**Calculated volume per atom and density for crystals of space group P6/mmm**

The values in this table are volume per atom and density for 11 crystals of space group P6/mmm, calculated in VASP at the PBE level. The mean atomic mass in the table is not a calculated result. It follows directly from the formula.

```
crystal  volume per atom (Å³)  mean atomic mass (u)  density (g/cm³)
Au2Os                    16.9                   195             19.1
Ta4In3                   19.5                   153             13.0
Gd3Ru                    24.9                   143              9.6
HgTe                     34.5                   164              7.9
CaSn3N2                  19.7                    71              6.0
Na2Bi                    28.4                    85              5.0
Al3BiO                   22.6                    61              4.5
RbP2                     27.4                    49              3.0
Sc4Br                    35.0                    52              2.5
NaMn                     30.0                    39              2.2
Rb5Na2S                  52.3                    63              2.0
```

On the whole, the volume per atom goes down as the density goes up: where the density is higher, the volume per atom is usually smaller. HgTe and Al3BiO are a case where the trend breaks. Although HgTe has the higher density, at 7.9 g/cm³ versus 4.5 g/cm³, its volume per atom is larger, at 34.5 Å³ versus 22.6 Å³.

Why is HgTe denser than Al3BiO when its atoms have more room? Because its atoms are heavier on average, 164 u against 61 u. Density is mean atomic mass divided by volume per atom, and here the larger mass outweighs the larger volume. The largest volume per atom in the table belongs to Rb5Na2S (52.3 Å³), and the smallest to Au2Os (16.9 Å³). The mean volume per atom is 36.9 Å³ for the 3 crystals that contain sodium and 25.1 Å³ for all the others.